**Calculated band gap, density and formation energy of crystals of four elements**

The following band gap, density and formation energy of 15 crystals of four elements come from calculations I ran in GPAW with RPBE.

| crystal | structure | band gap (eV) | density (g/cm³) | formation energy (eV/atom) |
|---|---|---|---|---|
| NaZn2CuH6 | Fm-3m | 0.00 | 3.805 | 0.3805 |
| Ga2BSbP2 | P3m1 | 0.00 | 4.367 | 0.1152 |
| NaAgPdH4 | I-4m2 | 0.41 | 4.617 | 0.0267 |
| TiCoNiMo | F-43m | 0.00 | 8.136 | -0.0309 |
| AuPd3SnBi | P3m1 | 0.00 | 11.991 | -0.2615 |
| Mg3SiGe2N6 | P31m | 0.31 | 3.738 | -0.3438 |
| InAuPd3Sn | P3m1 | 0.00 | 11.465 | -0.4113 |
| LaTaP2Cl2 | R-3m | 0.00 | 5.219 | -0.6186 |
| Ba2SnPbO6 | Fm-3m | 0.00 | 7.272 | -1.7300 |
| AlGaIn2O6 | P-6m2 | 1.50 | 5.854 | -1.7808 |
| ZrSi2GeO8 | Cmm2 | 2.25 | 4.849 | -2.1820 |
| HfSi2GeO8 | Cmm2 | 2.29 | 6.074 | -2.1935 |
| K2TaNbO6 | Fm-3m | 1.77 | 5.576 | -2.4015 |
| Mg2TiSiO6 | R3 | 3.34 | 3.644 | -2.5802 |
| LaLuAl2O6 | Fm-3m | 3.31 | 7.052 | -2.9106 |

Crystals with a higher formation energy mostly have a smaller band gap. NaAgPdH4 and LaTaP2Cl2 go against this: NaAgPdH4 has the higher formation energy of the two (0.0267 eV/atom against -0.6186 eV/atom), yet its band gap is larger (0.41 eV against 0.00 eV).

There is a further exception in my results. For Mg3SiGe2N6 I obtain a formation energy of -0.3438 eV/atom and a band gap of 0.31 eV, whereas for Ba2SnPbO6 the values are -1.7300 eV/atom and 0.00 eV. So Mg3SiGe2N6 has the higher formation energy, yet its band gap is larger than that of Ba2SnPbO6. The 7 crystals that contain oxygen have a mean band gap of 2.07 eV, against 0.09 eV for the others.